**Crystals that contain molybdenum: density of states near the Fermi level and mean nearest-neighbour distance**

In this exercise we work with 14 crystals that contain molybdenum, whose density of states near the Fermi level and mean nearest-neighbour distance were computed at the r2SCAN level in the unnamed plane-wave code. Unlike the other columns, the mean atomic mass comes from the chemical formula, not from the calculations.

| crystal | DOS within 0.2 eV of the Fermi level (states/eV per atom) | mean atomic mass (u) | mean nearest-neighbour distance (Å) |
|---|---|---|---|
| ZrMo (CsCl type) | 1.7 | 93.59 | 2.89 |
| Nb2Fe3Mo (R-3m) | 1.3 | 74.88 | 2.53 |
| Ag5RhMo2 (Amm2) | 0.9 | 104.27 | 2.69 |
| TiTa4Mo5 (P4/mmm) | 0.9 | 125.14 | 2.77 |
| AlMo4SiN2 (P-6m2) | 0.8 | 58.36 | 2.30 |
| Ti2VMoN2 (Imm2) | 0.7 | 45.11 | 2.00 |
| CoMoSi2 (P4/mmm) | 0.6 | 52.76 | 2.51 |
| TiMoN (R3m) | 0.5 | 52.61 | 2.08 |
| WMo2 (C2/m) | 0.5 | 125.25 | 2.73 |
| TaW2Mo3 (P4/mmm) | 0.5 | 139.41 | 2.74 |
| WMo (C2/m) | 0.5 | 139.90 | 2.73 |
| TaV2MoC4 (C2/m) | 0.4 | 53.35 | 2.09 |
| NbAl6Mo (P4/mmm) | 0.4 | 43.84 | 2.69 |
| TaNbMoC3 (I4mm) | 0.4 | 67.64 | 2.19 |

Mean atomic mass and mean nearest-neighbour distance tend to move together here, a higher mean atomic mass mostly coming with a larger mean nearest-neighbour distance. Compare TaNbMoC3 with NbAl6Mo. With 67.64 u against 43.84 u, TaNbMoC3 has the higher mean atomic mass, and still its mean nearest-neighbour distance is smaller: 2.19 Å against 2.69 Å. The mean nearest-neighbour distance ranges from 2.00 Å for Ti2VMoN2 up to 2.89 Å for ZrMo.

Keep in mind that some of these crystals exist only on paper, and calculations like these do not tell us whether all of them can be made.